## Shear modulus, Poisson's ratio and Debye temperature across crystals that contain phosphorus

Below are shear modulus, Poisson's ratio and Debye temperature of 16 crystals that contain phosphorus. None of the values is measured. They were computed in tblite with GFN1-xTB. The formula determines the mean atomic mass. No calculation was involved.

```
crystal,structure,shear modulus (GPa),mean atomic mass (u),Poisson's ratio,elastic Debye temperature (K)
AlGa2As2P,P1,24.93,57.87,0.26,284
AlP,wurtzite,36.70,28.98,0.27,485
Al4AsP3,Pmm2,35.88,34.47,0.28,438
Al2Ga3InP6,Pm,36.02,46.98,0.28,379
Al2AsP,I-42d,33.82,39.96,0.29,395
AlGa3In2P6,C2,34.60,54.30,0.29,348
AlGaInP3,Cm,34.00,50.74,0.30,356
Al5Ga3As7P,Cm,29.93,56.22,0.30,316
InP,NiAs type,41.28,72.90,0.30,321
Al4As3P,P3m1,30.08,45.46,0.31,350
AlInP2,I-42d,30.71,50.94,0.31,340
AlIn4P5,R3m,26.41,64.11,0.33,286
AlIn3P4,P-4m2,25.95,61.92,0.33,287
Al6SbP5,P3m1,20.83,36.54,0.37,329
Ga2In3As4P,R3m,17.00,81.46,0.37,204
In4As3P,Cmm2,15.39,89.38,0.37,188
```

Sorting by Debye temperature roughly reverses the order by mean atomic mass. The crystals with a higher Debye temperature mostly show a lower mean atomic mass. Not every pair fits. For AlGaInP3, the Debye temperature is 356 K, higher than the 329 K of Al6SbP5. Its mean atomic mass of 50.74 u is higher than the 36.54 u of Al6SbP5. AlP has the highest Debye temperature in the table: 485 K. In4As3P has the lowest: 188 K.